Minimum direct gap and surface energy of films with (001) faces

The table lists minimum direct gap and surface energy for 11 films with (001) faces, calculated with r2SCAN+D3(BJ) in the unnamed code.

| crystal | crystal structure | film | minimum direct gap (eV) | surface energy (J/m²) |
|---|---|---|---|---|
| SiO2(001) | rutile | 9.4 Å | 3.41 | 3.229 |
| Na2Be2O3(001) | P2_1/c | 12.3 Å | 3.75 | 1.192 |
| SnO2(001) | rutile | 9.7 Å | 1.25 | 2.298 |
| ScN(001) | rock salt | 4.5 Å | 0.86 | 1.638 |
| BaTiS4(001) | C2/c | 13.9 Å | 1.66 | 0.407 |
| Ca2PN3(001) | Cmce | 11.2 Å | 2.97 | 1.527 |
| LaSbO4(001) | Pbcn | 7.7 Å | 2.84 | 1.417 |
| CO2(001) | P4_12_12 | 12.7 Å | 6.48 | -0.404 |
| Li9Bi2Sb(001) | Immm | 14.0 Å | 1.23 | 0.737 |
| Ag2CO3(001) | P2_1/m | 4.9 Å | 2.22 | 0.682 |
| Sr5TeSe4(001) | I4/m | 6.3 Å | 2.84 | 0.476 |

CO2(001) has the largest minimum direct gap, 6.48 eV. ScN(001) has the smallest, 0.86 eV. Within these crystals, minimum direct gap says little about surface energy. For the 6 crystals that contain oxygen, the mean minimum direct gap comes to 3.33 eV. The other crystals give 1.91 eV.